### Calculated c-axis lattice thermal conductivity at 300 K and maximum zone-centre phonon frequency without LO shift for crystals of space group R-3m

This table holds the c-axis lattice thermal conductivity at 300 K and maximum zone-centre phonon frequency without LO shift of 8 crystals of space group R-3m. The numbers come from PBEsol calculations run in GPAW.

```
crystal	c-axis lattice thermal conductivity at 300 K (W/(m K))	max. phonon at Γ, no LO shift (cm⁻¹)
CsScSe2	2	267
LiScS2	2	366
Ba2PI	1	207
Ba2PBr	1	215
B	168	1185
Sr2AsBr	1	157
RbYS2	3	269
TlBiS2	1	236
```

Of all crystals in the table, B has the highest maximum zone-centre phonon frequency without LO shift (1185 cm⁻¹). Sr2AsBr has the lowest maximum zone-centre phonon frequency without LO shift (157 cm⁻¹). Crystals with a higher c-axis lattice thermal conductivity at 300 K tend to have a higher maximum zone-centre phonon frequency without LO shift as well. Compare RbYS2 (c-axis lattice thermal conductivity at 300 K 3 W/(m K), maximum zone-centre phonon frequency without LO shift 269 cm⁻¹) with LiScS2 (c-axis lattice thermal conductivity at 300 K 2 W/(m K), maximum zone-centre phonon frequency without LO shift 366 cm⁻¹). RbYS2 has the higher c-axis lattice thermal conductivity at 300 K, yet the lower maximum zone-centre phonon frequency without LO shift.